# Poisson's ratio, elastic constant C11 and Young's modulus of crystals that contain tin

For 10 crystals that contain tin, the table gives Poisson's ratio, elastic constant C11 and Young's modulus. The values come from SevenNet-l3i5 calculations run in SevenNet.

```
crystal     structure  Poisson's ratio  C11 (GPa)  Young's modulus (GPa)
BaSrTiSnO6        I-4             0.27      264.7                  205.0
ZrSnPb2O6      P4/mmm             0.29      246.9                  190.6
Ni9Sn2Sb       I4/mmm             0.37      223.9                  133.5
SiSn3C4         P-43m             0.25      193.0                  196.8
NiAuSn2          P3m1             0.39      116.8                   60.2
Sr2MnSnO6       P-3m1             0.38      116.8                   49.3
Mg2GeSnS6          R3             0.34      113.7                   66.2
NiCu2AuSn4       P3m1             0.39      102.6                   55.0
Si6SnPb         P-42m             0.30       89.7                   68.5
In2NiPdSn4      P-3m1             0.40       64.3                   33.1
```

Crystals with a higher Poisson's ratio mostly have a lower Young's modulus. Compare NiAuSn2 with Sr2MnSnO6. NiAuSn2 has the higher Poisson's ratio, 0.39 against 0.38, and still its Young's modulus of 60.2 GPa is higher than the 49.3 GPa of Sr2MnSnO6. Of all entries, BaSrTiSnO6 has the highest Young's modulus (205.0 GPa) and In2NiPdSn4 the lowest (33.1 GPa).